For 11 crystals of space group Amm2, the maximum zone-centre phonon frequency without LO shift, volume per atom and minimum optical phonon frequency were calculated with PET-OMAD-S, using UPET 0.3.1. The results are given in the following table.

```
crystal    max. phonon at Γ, no LO shift (cm⁻¹)  volume per atom (Å³)  min. optical phonon at Γ (cm⁻¹)
Ag7Au2Sn3                                   162                18.766                               24
Ca2CdSb                                     171                28.806                               67
AgAu2Pt3                                    181                15.880                               47
Ca2AgSn                                     197                27.024                               77
Ta2Si3Ge                                    325                14.782                              126
TiTaAl4                                     348                15.643                              165
Al4SbP3                                     426                22.380                               58
LiNbS3                                      445                22.699                             -129
MoPN3                                      1035                13.257                              154
Nb3B2C                                     1045                11.909                               92
LiSi2C4                                    1308                12.108                              -45
```

Among these crystals the volume per atom is largest for Ca2CdSb (28.806 Å³) and smallest for Nb3B2C (11.909 Å³). A larger volume per atom mostly goes together with a lower maximum zone-centre phonon frequency without LO shift in this table. Ca2AgSn and Ag7Au2Sn3 do not follow the tendency. The volume per atom is 27.024 Å³ for Ca2AgSn and 18.766 Å³ for Ag7Au2Sn3, so larger for Ca2AgSn, while the maximum zone-centre phonon frequency without LO shift of Ca2AgSn (197 cm⁻¹) is higher than that of Ag7Au2Sn3 (162 cm⁻¹). The tendency is broken by LiNbS3 and AgAu2Pt3 as well. The volume per atom is larger for LiNbS3 (22.699 Å³) than for AgAu2Pt3 (15.880 Å³), while the maximum zone-centre phonon frequency without LO shift of LiNbS3 (445 cm⁻¹) is higher than the maximum zone-centre phonon frequency without LO shift of AgAu2Pt3 (181 cm⁻¹). The phonon frequencies are listed below. Where a value is negative, the frequency is imaginary, which means the structure is not stable in this form.